**Table of band gaps for crystals that contain oxygen**

Listed below are 16 crystals that contain oxygen with their band gaps, as calculated with PBEsol in Elk 10.4.9. The geometries used here came from an earlier relaxation with PBE. Mean atomic masses were taken from the composition given by each formula and were not part of the calculated results.

\begin{tabular}{lrrr}
\hline
crystal & structure & band gap (eV) & mean atomic mass (u) \\
\hline
Ag2HgO2 & I4/mmm & 0.0 & 89.67 \\
ZrSnPb2O6 & P4/mmm & 2.3 & 72.03 \\
LaFeAsO & P4/nmm & 0.0 & 71.42 \\
HfO2 & I4\_1/amd & 4.3 & 70.16 \\
PbZrO3 & Amm2 & 2.6 & 69.28 \\
TaAgO3 & cubic perovskite & 1.6 & 67.36 \\
LaOF & P4/nmm & 4.6 & 57.97 \\
LiBiO3 & R-3 & 1.1 & 52.78 \\
HfGeO4 & Cmmm & 1.4 & 52.52 \\
Ca3SnO & Pm-3m & 0.0 & 50.99 \\
TiWO4 & Cmmm & 0.0 & 49.28 \\
Sr2TiRuO6 & I4/m & 0.0 & 42.02 \\
ZnO & P6\_422 & 0.2 & 40.69 \\
NbGaO4 & Cmmm & 1.5 & 37.77 \\
SnSiO4 & Cmmm & 1.7 & 35.13 \\
Ti3NbO8 & P2/m & 0.0 & 30.37 \\
\hline
\end{tabular}

For the 3 crystals that contain titanium, the mean band gap came to 0.0 eV. The remaining crystals averaged 1.6 eV. Between the band gap and the mean atomic mass, the table revealed no consistent tendency.